The table holds 9 crystals of space group R3. It lists their band gap, volume per atom and density. SIESTA was used to compute these with LDA. Unlike the other values, the mean atomic mass is not computed. It comes from the formula alone.

```
crystal	mean atomic mass (u)	band gap (eV)	volume per atom (Å³)	density (g/cm³)
PtIClO8	44.1	0.4	13.602	5.388
LiTa2AgO6	57.3	2.1	11.084	8.580
Li7TaS6	30.1	1.1	16.338	3.063
YScAl2O6	28.4	4.4	10.260	4.594
Li7TaSe6	50.2	0.7	18.945	4.404
SiGe7	67.1	0.0	20.438	5.449
HfZnGeSnO6	53.1	1.9	11.853	7.442
Li7TaO6	23.3	4.4	8.901	4.338
TaBiH2S6	58.4	0.0	16.778	5.783
```

The band gap mostly falls as the volume per atom grows. A few crystals may break this pattern. An exception: Li7TaS6 has a volume per atom of 16.338 Å³, above the 13.602 Å³ of PtIClO8. Its band gap, 1.1 eV, is larger than the 0.4 eV of PtIClO8. The 5 crystals that contain oxygen have a mean volume per atom of 11.140 Å³. The remaining crystals average 18.125 Å³. Only one element differs along Li7TaO6 8.901 Å³, Li7TaS6 16.338 Å³, Li7TaSe6 18.945 Å³. It moves down the periodic table within its group. The volume per atom goes up each time.

Volumes from LDA tend to be slightly smaller than measured ones. So the densities come out slightly too high. Some of these crystals exist only on paper. Whether all of them can be made is not shown by such calculations.